Calculated band gap on the k-point mesh and net spin moment per atom of crystals that contain fluorine

We calculate band gap on the k-point mesh and net spin moment per atom for 8 crystals that contain fluorine with PBE+U, using VASP, and list them below. Gaps under 0.1 eV are given as zero. The mean atomic mass is not a calculated result. It follows from the formula.

```
crystal,structure,gap on the k-point mesh (eV),mean atomic mass (u),net moment per atom (μB)
FeB2O4F,P1,1.89,20.1,0.21
KFe4F13,I-4,3.27,28.3,0.00
VInCu2F7,Imma,0.00,38.7,0.27
YMnF6,P4_2/mcm,1.75,32.2,0.50
Zr3MnO4F6,Fm-3m,3.36,36.2,0.00
NbCoF6,P4_2/mcm,0.11,33.2,0.25
BaCa3Mn4F16,Cm,3.44,32.6,0.00
RbCrNiF6,Imma,3.75,34.5,0.00
```

Across the table, net spin moments per atom and band gaps on the k-point mesh mostly move in opposite directions. Compare YMnF6 with VInCu2F7: the net spin moment per atom of YMnF6 is larger at 0.50 μB (against 0.27 μB), but its band gap on the k-point mesh of 1.75 eV is larger than the 0.00 eV of VInCu2F7.